# Ionisation energy, minimum direct gap and electron affinity, computed for films with (11-20) faces

We calculated ionisation energy, minimum direct gap and electron affinity for 14 films with (11-20) faces with revPBE, using SIESTA 5.4.2, and put the results in the table below. All structures had already been relaxed with PBEsol before these calculations.

```
crystal          crystal structure             film  ionisation energy (eV)  minimum direct gap (eV)  electron affinity (eV)
ScAlN2(11-20)                 P3m1            5.0 Å                   3.927                     1.92                    2.06
ScZnAlO4(11-20)                R3m            8.0 Å                   5.612                     3.46                    2.24
ZrSiC2(11-20)               P6_3mc            6.6 Å                   3.119                     0.99                    2.41
Tl3AsSe3(11-20)                R3m            4.9 Å                   4.271                     1.82                    2.45
ZrZnO3(11-20)                  R3c            5.3 Å                   6.171                     3.36                    2.89
GaAl3N4(11-20)                P3m1            7.8 Å                   5.471                     2.56                    2.91
Cd3TeSeS(11-20)               P3m1            4.3 Å                   5.577                     2.38                    3.19
Si5Sn(11-20)                  P3m1  6.0 Å, H-capped                   4.764                     1.55                    3.22
In2AsN(11-20)                 P3m1            3.9 Å                   4.866                     1.62                    3.25
ScAlInN3(11-20)               P3m1            9.4 Å                   3.858                     0.45                    3.41
ZnHgTeSe(11-20)                R3m            6.5 Å                   5.200                     1.42                    3.78
AgInTe2(11-20)                 R3m            8.8 Å                   4.336                     0.49                    4.11
B2PN(11-20)                   P3m1            5.8 Å                   5.088                     1.12                    4.20
MgSnAs2(11-20)                 R3m            8.6 Å                   4.979                     0.69                    4.29
```

In most cases, a crystal with a larger minimum direct gap also has a higher ionisation energy. One exception is ScAlN2(11-20) against B2PN(11-20): ScAlN2(11-20) has the larger minimum direct gap (1.92 eV versus 1.12 eV), but its ionisation energy is lower, 3.927 eV versus 5.088 eV. Take the 3 crystals that contain zinc: mean ionisation energy 5.661 eV. The others: mean ionisation energy 4.569 eV. The highest ionisation energy in the table belongs to ZrZnO3(11-20), at 6.171 eV, and the lowest to ZrSiC2(11-20), at 3.119 eV.